Below are calculated volume per atom and formation energy for 16 crystals that contain lanthanum. Method: PBE, program: VASP 6.6.1.

| crystal | structure | volume per atom (Å³) | formation energy (eV/atom) |
|---|---|---|---|
| La2AlBiO6 | P4/mmm | 14.45 | -2.34 |
| La2Ni3RuSi4 | P4mm | 16.62 | -0.73 |
| LaPrCo4P4 | P4/mmm | 15.77 | -1.00 |
| La2SnS5 | Pbam | 22.82 | -1.53 |
| La5Tm2CdNi2 | P4/mbm | 29.24 | -0.21 |
| LaNbAl2O7 | Cmcm | 12.16 | -2.92 |
| LaMgAlAu | F-43m | 23.19 | -0.49 |
| La10MnGa3 | P6_3/mmc | 30.95 | -0.18 |
| CsLaSb2O7 | P4/mmm | 16.46 | -1.92 |
| LaScTa2O8 | I-4 | 12.79 | -3.14 |
| La5Cr3P | P6_3/mcm | 29.07 | 0.10 |
| LaCrSn4 | Pmma | 25.40 | -0.20 |
| LaHf3Bi5 | P-62m | 40.77 | 0.27 |
| La2Be3As3P | Amm2 | 23.84 | -0.61 |
| LaFe3B | Imma | 15.11 | -0.11 |
| La2In3Sn2Pb | Pmmm | 28.18 | -0.53 |

Of all the crystals here, LaScTa2O8 has the lowest formation energy, -3.14 eV/atom, and LaHf3Bi5 the highest, 0.27 eV/atom. Formation energy and volume per atom tend to move together here. The crystals with a higher formation energy mostly show a larger volume per atom. Compare LaFe3B and La2Be3As3P: LaFe3B has a formation energy of -0.11 eV/atom and La2Be3As3P one of -0.61 eV/atom, so LaFe3B has the higher formation energy. Its volume per atom is smaller, though: 15.11 Å³ for LaFe3B, 23.84 Å³ for La2Be3As3P. Averaged over the 4 crystals that contain oxygen, the formation energy is -2.58 eV/atom. For the rest it is -0.43 eV/atom.